Summary of volume per atom, shear modulus and minimum optical phonon frequency for crystals of space group R3m

The following table gives volume per atom, shear modulus and minimum optical phonon frequency for 17 crystals of space group R3m. These are calculated values, obtained with UPET at the PET-MAD-S 1.6+D3(BJ) level. Mean atomic mass is included for reference. It is set by the formula and is not a calculated quantity.

| crystal | volume per atom (Å³) | shear modulus (GPa) | min. optical phonon at Γ (cm⁻¹) | mean atomic mass (u) |
|---|---|---|---|---|
| MoS2 | 17.82 | 40.7 | 261.5 | 53.4 |
| YSc2InN4 | 12.26 | 124.1 | 108.7 | 43.7 |
| Si4SnC5 | 11.36 | 149.7 | 102.6 | 29.1 |
| LiGaTeS | 24.48 | 16.2 | 83.2 | 59.1 |
| KGaTeS | 33.75 | 16.0 | 71.3 | 67.1 |
| NaGaTeS | 28.91 | 6.2 | 58.6 | 63.1 |
| Al3Ga2As5 | 22.52 | 40.6 | 48.0 | 59.5 |
| BiSbS3 | 24.96 | 21.1 | 45.7 | 85.4 |
| BiSbSe3 | 27.89 | 20.8 | 45.6 | 113.5 |
| Al8As5P3 | 21.68 | 42.7 | 40.0 | 42.7 |
| Ga5Sb2P3 | 23.13 | 39.8 | 39.5 | 68.5 |
| CdHgPCl | 27.33 | 10.0 | 33.2 | 94.9 |
| In7Sb4P3 | 30.32 | 22.8 | 21.9 | 98.8 |
| Al4TeSe2S | 25.44 | 17.8 | 21.1 | 53.2 |
| Bi3SbSe6 | 28.33 | 19.8 | 18.5 | 122.3 |
| ScBi2SbTe6 | 33.00 | 19.0 | 17.9 | 135.0 |
| CdHg4Te5 | 34.79 | 9.2 | 12.7 | 155.3 |

- Broadly, minimum optical phonon frequency and mean atomic mass move in opposite directions: where the minimum optical phonon frequency is higher, the mean atomic mass is usually lower.
- Compare BiSbS3 with Al4TeSe2S: minimum optical phonon frequency 45.7 cm⁻¹ against 21.1 cm⁻¹, mean atomic mass 85.4 u against 53.2 u. Here the higher minimum optical phonon frequency comes with a higher mean atomic mass, contrary to the tendency.
- Going down the group, with only one element changing, the minimum optical phonon frequency does not move steadily in one direction: LiGaTeS 83.2 cm⁻¹, NaGaTeS 58.6 cm⁻¹, KGaTeS 71.3 cm⁻¹.
- For minimum optical phonon frequency, the extremes are MoS2 at 261.5 cm⁻¹ and CdHg4Te5 at 12.7 cm⁻¹, the former being the highest and the latter the lowest in the table.